### Change in volume per atom, density of states near the Fermi level and distance to the site's neighbours of point defects in crystals that contain titanium

Each of the 7 point defects in crystals that contain titanium in the table has its change in volume per atom, density of states near the Fermi level and distance to the site's neighbours listed, as calculated with r2SCAN in VASP.

```json
[
  {"crystal": "Ti3TaSi4", "crystal structure": "Pmmm", "defect": "16.7% Zr", "change in volume (%)": 2.83, "DOS within 0.4 eV of the Fermi level (states/eV per atom)": 0.525, "mean distance to neighbours (Å)": 2.88},
  {"crystal": "TiAg3", "crystal structure": "Cu3Au type", "defect": "25% Hf", "change in volume (%)": 1.38, "DOS within 0.4 eV of the Fermi level (states/eV per atom)": 0.793, "mean distance to neighbours (Å)": 2.94},
  {"crystal": "HfTiN2", "crystal structure": "P4/nmm", "defect": "12.5% C", "change in volume (%)": 0.89, "DOS within 0.4 eV of the Fermi level (states/eV per atom)": 0.355, "mean distance to neighbours (Å)": 2.23},
  {"crystal": "TiTaW2", "crystal structure": "P-3m1", "defect": "11.1% Hf", "change in volume (%)": 0.76, "DOS within 0.4 eV of the Fermi level (states/eV per atom)": 0.954, "mean distance to neighbours (Å)": 3.00},
  {"crystal": "TiSi2", "crystal structure": "Fddd", "defect": "8.33% Nb", "change in volume (%)": 0.31, "DOS within 0.4 eV of the Fermi level (states/eV per atom)": 0.317, "mean distance to neighbours (Å)": 2.70},
  {"crystal": "Ti2O", "crystal structure": "CdI2 type", "defect": "Mo-doped, cell of 27 atoms", "change in volume (%)": 0.06, "DOS within 0.4 eV of the Fermi level (states/eV per atom)": 0.418, "mean distance to neighbours (Å)": 2.24},
  {"crystal": "Ti2Sn", "crystal structure": "P6_3/mmc", "defect": "25% Sb", "change in volume (%)": -0.15, "DOS within 0.4 eV of the Fermi level (states/eV per atom)": 0.909, "mean distance to neighbours (Å)": 2.93}
]
```

Of all entries, TiTaW2 with 11.1% Hf has the largest distance to the site's neighbours (3.00 Å) and HfTiN2 with 12.5% C the smallest distance to the site's neighbours (2.23 Å). Crystals with a larger distance to the site's neighbours mostly have a higher density of states near the Fermi level as well. TiAg3 with 25% Hf and Ti2Sn with 25% Sb go against this. The distance to the site's neighbours is 2.94 Å for TiAg3 with 25% Hf and 2.93 Å for Ti2Sn with 25% Sb, while the density of states near the Fermi level is 0.793 states/eV per atom for TiAg3 with 25% Hf and 0.909 states/eV per atom for Ti2Sn with 25% Sb, so TiAg3 with 25% Hf has the lower density of states near the Fermi level despite its larger distance to the site's neighbours.